**Computed densities of states near the Fermi level of crystals that contain antimony**

This file holds densities of states near the Fermi level for 9 crystals that contain antimony. The values come from r2SCAN+D3(BJ) calculations run in GPAW 26.7.0. Before these calculations, all structures had been relaxed with PBE. Unlike the other values, the mean atomic mass does not come from the calculations. It is fixed by the formula. Not all of these crystals may be possible to make. Calculations of this kind do not show this. Some exist only on paper.

| crystal | mean atomic mass (u) | DOS within 0.2 eV of the Fermi level (states/eV per atom) |
|---|---|---|
| AlGaSbN (R3m) | 58.12 | 0.29 |
| GaSbP2 (P3m1) | 63.36 | 0.35 |
| GaSbP2 (P-4m2) | 63.36 | 0.41 |
| GaSbAsN (Pmm2) | 70.10 | 0.24 |
| Li2PbSbN (P4/mmm) | 71.37 | 0.62 |
| Ga2SbP (P3m1) | 73.05 | 0.03 |
| AlSb (rock salt) | 74.37 | 0.55 |
| AlSb (Cmcm) | 74.37 | 0.36 |
| GaInSbAs3 (P3m1) | 88.51 | 0.15 |

In this table, the density of states near the Fermi level says little about the mean atomic mass. Mean density of states near the Fermi level: 0.24 states/eV per atom for the 6 crystals that contain gallium, 0.51 states/eV per atom for the others.